The formation energy, mean nearest-neighbour distance and density in this table belong to 8 crystals of space group Cm and result from calculations with PBE in VASP.

| crystal | formation energy (eV/atom) | mean nearest-neighbour distance (Å) | density (g/cm³) |
|---|---|---|---|
| Si8Ge3C3 | 0.431 | 2.0936 | 3.422 |
| MnFeNi | 0.038 | 2.4496 | 8.522 |
| Ga2In2AsN3 | 0.031 | 2.1104 | 6.075 |
| GaIn5Sb5As | -0.123 | 2.7681 | 5.367 |
| VGaSb4Se10 | -0.252 | 2.4984 | 4.901 |
| Al5Ga3Sb3As5 | -0.299 | 2.5306 | 4.326 |
| VBiSe4 | -0.313 | 2.5543 | 6.046 |
| NbWSi3Ge | -0.322 | 2.6545 | 8.180 |

You can see a tendency for the mean nearest-neighbour distance to be smaller where the formation energy is higher. The tendency breaks for GaIn5Sb5As and Al5Ga3Sb3As5. With -0.123 eV/atom against -0.299 eV/atom, the formation energy of GaIn5Sb5As is higher, yet its mean nearest-neighbour distance (2.7681 Å) is larger than that of Al5Ga3Sb3As5 (2.5306 Å). Of all entries, GaIn5Sb5As shows the largest mean nearest-neighbour distance (2.7681 Å) and Si8Ge3C3 the smallest (2.0936 Å).